**Point defects in crystals that contain oxygen: gap between filled and empty levels and maximum atomic spin moment**

Listed here are 11 point defects in crystals that contain oxygen together with their gap between filled and empty levels and maximum atomic spin moment. The values were computed with DD-RSH-CAM in the unnamed code. Before these calculations, the structures were relaxed with r2SCAN, which is not the method used here.

```
crystal    crystal structure                      defect  gap between filled and empty levels (eV)  max. spin moment of an atom (μB)
Sr2NbAlO6              Fm-3m  Zn-doped, cell of 40 atoms                                       0.0                             0.169
TiZnO3                   R-3  In-doped, cell of 40 atoms                                       2.2                             0.704
LaAlO3                  R-3c  Cu-doped, cell of 70 atoms                                       5.0                             1.410
LaGaO3                  R-3c  Pb-doped, cell of 40 atoms                                       1.8                             0.229
SrSiO3                  C2/c  Sb-doped, cell of 30 atoms                                       4.7                             0.329
ZnAlNO                Pmc2_1  As-doped, cell of 32 atoms                                       1.8                             0.346
ZrSiO4              I4_1/amd  Ga-doped, cell of 36 atoms                                       0.0                             0.158
HfNb3O6                  R-3  Ta-doped, cell of 40 atoms                                       0.9                             0.071
ZrO2                  P2_1/c  Mo-doped, cell of 24 atoms                                       4.5                             1.324
PbTiO3                  P4mm  Mn-doped, cell of 40 atoms                                       2.4                             2.981
BaO2                  I4/mmm   B-doped, cell of 24 atoms                                       1.8                             0.081
```

- In general, the maximum atomic spin moment is larger where the gap between filled and empty levels is larger.
- One departure from this concerns Sb-doped SrSiO3 and In-doped TiZnO3. Although the gap between filled and empty levels of Sb-doped SrSiO3 is larger, at 4.7 eV against 2.2 eV, its maximum atomic spin moment is smaller, at 0.329 μB against 0.704 μB.
- Likewise, B-doped BaO2 has the larger gap between filled and empty levels when compared with Zn-doped Sr2NbAlO6, with 1.8 eV against 0.0 eV. Its maximum atomic spin moment is nevertheless smaller: 0.081 μB for B-doped BaO2 and 0.169 μB for Zn-doped Sr2NbAlO6.